The following 17 crystals of space group P2_1/c were calculated with PBEsol in SIESTA 5.4.2. The table gives their band gaps. The calculations use geometries relaxed earlier with r2SCAN. The column for mean atomic mass is derived from the formula of each crystal and involves no calculation. With PBEsol, calculated band gaps usually fall below the measured ones.

| crystal | mean atomic mass (u) | band gap (eV) |
|---|---|---|
| NbSbO4 | 46.4 | 2.2 |
| Ca3WO6 | 40.0 | 3.1 |
| Ba2Bi2O5 | 85.8 | 1.9 |
| BaSnS2 | 80.0 | 1.6 |
| ZrGeO4 | 38.0 | 2.4 |
| HfSnO4 | 60.2 | 2.4 |
| K2CO3 | 23.0 | 4.0 |
| Al4RuOs | 66.5 | 0.0 |
| CaMg2WO6 | 36.9 | 2.9 |
| Mg3WO6 | 35.3 | 3.1 |
| BaZrAl2O6 | 37.9 | 4.0 |
| ZrSnO4 | 45.7 | 2.5 |
| TaPO | 76.0 | 0.0 |
| SrSnS2 | 67.6 | 1.2 |
| Ca2MgWO6 | 38.4 | 3.3 |
| TaNO | 70.3 | 1.9 |
| HfGeO4 | 52.5 | 2.5 |

There is an inverse tendency: where the mean atomic mass is higher, the band gap is usually smaller. Ba2Bi2O5 is an exception to this: its mean atomic mass is higher than that of Al4RuOs (85.8 u against 66.5 u), yet its band gap is larger (1.9 eV against 0.0 eV). Likewise, Ca2MgWO6 has a higher mean atomic mass than CaMg2WO6 (38.4 u and 36.9 u), while its band gap of 3.3 eV is larger than the 2.9 eV found for CaMg2WO6. Averaged over the 14 crystals that contain oxygen, the band gap is 2.6 eV. For the rest of the table the mean is 0.9 eV.